# Band gaps for a set of crystals of space group C222 that contain oxygen

For 7 crystals of space group C222 that contain oxygen, the band gaps were calculated with LDA using Quantum ESPRESSO. The values are given below. Geometries were taken from a previous relaxation with PBE. No calculation is needed for the mean atomic mass, which is fixed by the formula of each crystal.

```
crystal    mean atomic mass (u)  band gap (eV)
Si2CO6                     18.2           5.68
TiSi2O6                    22.2           4.06
ZrSi2O6                    27.0           4.78
Si2SnO6                    30.1           3.06
ZrTi2NbO8                  34.0           0.00
TiSn3O8                    44.3           2.25
Hf3TiO8                    59.3           2.95
```

Band gap and mean atomic mass run roughly against each other: the crystals with a larger band gap mostly have a lower mean atomic mass. Exceptions exist, such as Hf3TiO8 compared with ZrTi2NbO8. The band gap of Hf3TiO8 (2.95 eV) is larger than that of ZrTi2NbO8 (0.00 eV), but its mean atomic mass (59.3 u) is higher than 34.0 u.

In terms of band gap, Si2CO6 comes out on top with 5.68 eV, and ZrTi2NbO8 at the bottom with 0.00 eV. Of the crystals listed, 4 contain silicon. Their mean band gap is 4.39 eV, against 1.73 eV for the remainder.